The values of density and volume per atom shown here for 14 crystals of two elements come from RPBE+D3 calculations carried out in VASP. The mean atomic mass depends only on the formula, so it is not an outcome of the calculations.

\begin{tabular}{lrrrr}
\hline
crystal & structure & density (g/cm³) & volume per atom (Å³) & mean atomic mass (u) \\
\hline
In2Au & antifluorite & 9.4 & 25.04 & 142 \\
CsI & rock salt & 3.3 & 64.96 & 130 \\
InTe & rock salt & 6.5 & 31.20 & 121 \\
TaSe2 & CdI2 type & 8.4 & 22.37 & 113 \\
InPd & CsCl type & 10.2 & 18.06 & 111 \\
TaS2 & P6\_3/mmc & 7.0 & 19.43 & 82 \\
GaAs & wurtzite & 5.1 & 23.41 & 72 \\
YbAl3 & Cu3Au type & 5.6 & 18.79 & 63 \\
Mg3Sb2 & P-3m1 & 4.0 & 26.36 & 63 \\
TaF3 & ReO3 type & 5.6 & 17.75 & 59 \\
ZnS & wurtzite & 4.1 & 19.64 & 49 \\
GaF & P4/mmm & 3.9 & 19.05 & 44 \\
ScF3 & ReO3 type & 2.5 & 17.09 & 25 \\
LiH & CsCl type & 0.9 & 7.37 & 4 \\
\hline
\end{tabular}

Crystals with a larger volume per atom mostly show a higher mean atomic mass as well, with some exceptions. One exception is ZnS against InPd: ZnS has the larger volume per atom (19.64 Å³ against 18.06 Å³), yet its mean atomic mass is lower, at 49 u compared with 111 u. CsI has the largest volume per atom in the table, at 64.96 Å³, while LiH has the smallest volume per atom, at 7.37 Å³.